The following table gives formation energy and mean nearest-neighbour distance for 9 crystals of space group I4/mmm. The values were obtained from PBE+D3(BJ) calculations performed with the unnamed plane-wave code.

```
crystal        formation energy (eV/atom)  mean nearest-neighbour distance (Å)
Ca2CuBr2O2                         −2.052                                 2.38
Sr2CaZn2Sb2O8                      −1.803                                 2.14
Sr2MgFe2Sb2O8                      −1.759                                 2.09
Sr2CaCu2Bi2O8                      −1.714                                 2.15
Hf2CS2                             −0.899                                 2.37
Ti2CS2                             −0.796                                 2.23
AlPd5I2                            −0.502                                 2.70
CdBi2                               0.095                                 3.31
ZnBi2                               0.138                                 3.04
```

The table shows a tendency for mean nearest-neighbour distance and formation energy to increase together: where the mean nearest-neighbour distance is larger, the formation energy is mostly higher. Ca2CuBr2O2 and Sr2CaCu2Bi2O8 run against this tendency. The mean nearest-neighbour distance of Ca2CuBr2O2 is larger (2.38 Å against 2.15 Å), yet its formation energy is lower (−2.052 eV/atom against −1.714 eV/atom). The highest formation energy in the table belongs to ZnBi2 (0.138 eV/atom). The lowest belongs to Ca2CuBr2O2 (−2.052 eV/atom). A close agreement in mean nearest-neighbour distance between Ca2CuBr2O2 (2.38 Å) and Hf2CS2 (2.37 Å) is not reflected in their formation energy, which is −2.052 eV/atom for Ca2CuBr2O2 and −0.899 eV/atom for Hf2CS2. The 4 crystals that contain oxygen have a mean formation energy of −1.832 eV/atom, compared with −0.393 eV/atom for the rest.